Calculated densities of states near the Fermi level for 12 crystals that contain copper are given in the table. The calculations used LAK as implemented in VASP 6.6.1. The geometries used here come from an earlier relaxation with r2SCAN. The mean atomic mass is not a result of the calculations. It follows directly from the formula.

| crystal | mean atomic mass (u) | DOS within 0.2 eV of the Fermi level (states/eV per atom) |
|---|---|---|
| SrCu2Sb2 (P-3m1) | 92 | 0.45 |
| Ti2CuSb3 (P-4m2) | 87 | 0.68 |
| Zn4Ni3Cu (I4/mmm) | 63 | 0.32 |
| NiCu3 (P6_3/mmc) | 62 | 0.44 |
| Al4CuPt (Cmmm) | 61 | 0.31 |
| CaCu5 (P6/mmm) | 60 | 0.41 |
| Al6CuPt (P-6m2) | 53 | 0.36 |
| Sr2CuCl2O2 (I4/mmm) | 49 | 0.12 |
| Sr3Cu2O5 (Immm) | 47 | 0.22 |
| SrCu2O3 (Cmmm) | 44 | 0.30 |
| Al6CuRh (P-6m2) | 41 | 0.32 |
| Zn4CuO5 (I-4m2) | 41 | 0.20 |

The density of states near the Fermi level ranges from 0.12 states/eV per atom for Sr2CuCl2O2 to 0.68 states/eV per atom for Ti2CuSb3. As a rule, though not without exceptions, a higher mean atomic mass goes together with a higher density of states near the Fermi level in this table. Compare Sr2CuCl2O2 with Al6CuRh. The mean atomic mass is 49 u for Sr2CuCl2O2 and 41 u for Al6CuRh, so it is higher for Sr2CuCl2O2, yet the density of states near the Fermi level of Sr2CuCl2O2, 0.12 states/eV per atom, is lower than the 0.32 states/eV per atom of Al6CuRh. Averaged over the 4 crystals that contain oxygen, the density of states near the Fermi level is 0.21 states/eV per atom. For the rest of the table the mean is 0.41 states/eV per atom.